### Computed density, mean nearest-neighbour distance and formation energy for crystals that contain lanthanum

Below are 9 crystals that contain lanthanum. The density, mean nearest-neighbour distance and formation energy in the table come from r2SCAN calculations run in VASP 6.6.1. These results do not establish that all the crystals can be made, and some of them have only been described on paper.

```
crystal      structure  density (g/cm³)  mean nearest-neighbour distance (Å)  formation energy (eV/atom)
LaY2TaO7          Cmcm            6.721                               2.0998                     -3.7662
La4Mg3InAg8      Pm-3m            7.072                               3.1120                     -0.3000
La2Ga8Co        P4/mmm            6.850                               2.8068                     -0.4286
LaTiSO2         P4/mmm            5.490                               2.2378                     -2.8164
La3CdHg2         P-3m1            8.634                               3.3299                     -0.5158
La5Sb3        P6_3/mcm            6.630                               3.2594                     -1.1828
LaO2            I4/mmm            6.954                               2.1428                     -2.6730
Sr4La             R-3m            3.141                               4.1072                      0.0916
La4PdO8           Cmmm            7.051                               2.1375                     -2.9694
```

The extremes of the mean nearest-neighbour distance are Sr4La at 4.1072 Å and LaY2TaO7 at 2.0998 Å. There is a tendency for the formation energy to be higher where the mean nearest-neighbour distance is larger. Compare La3CdHg2 with La4Mg3InAg8: at 3.3299 Å against 3.1120 Å, the mean nearest-neighbour distance of La3CdHg2 is larger, while its formation energy of -0.5158 eV/atom is lower than the -0.3000 eV/atom of La4Mg3InAg8.